### Elastic constant C13 and lattice parameter a, computed for crystals of space group P4mm that contain nitrogen

Below you'll find the elastic constant C13 and lattice parameter a of 10 crystals of space group P4mm that contain nitrogen. Everything was calculated in UPET 0.3.1 at the PET-OMat-S level.

\begin{tabular}{lrr}
\hline
crystal & C13 (GPa) & a (Å) \\
\hline
Nb2W2CN & 193.30 & 3.185 \\
TaNbW2CN3 & 182.38 & 3.045 \\
Nb3Mo3CN5 & 147.01 & 3.055 \\
NbCr2WN2 & 145.97 & 3.007 \\
Hf3Nb3CN5 & 135.61 & 3.192 \\
TiNb5CN5 & 135.05 & 3.129 \\
Hf2CrMoN4 & 122.70 & 3.116 \\
YScIn2N4 & 121.95 & 3.365 \\
Hf2TaNbCN3 & 117.64 & 3.198 \\
Sr2GaAsN4 & 49.05 & 3.855 \\
\hline
\end{tabular}

Crystals with a higher elastic constant C13 mostly have a smaller lattice parameter a. It doesn't hold for Nb2W2CN compared with NbCr2WN2. Its elastic constant C13 is higher (193.30 GPa against 145.97 GPa), yet its lattice parameter a, at 3.185 Å, is larger than that of NbCr2WN2, at 3.007 Å. If you split off the 3 crystals that contain tungsten, their average elastic constant C13 is 173.88 GPa, compared with 118.43 GPa for the others. Of all the crystals listed, Nb2W2CN comes out with the highest elastic constant C13, 193.30 GPa, while Sr2GaAsN4 has the lowest, 49.05 GPa.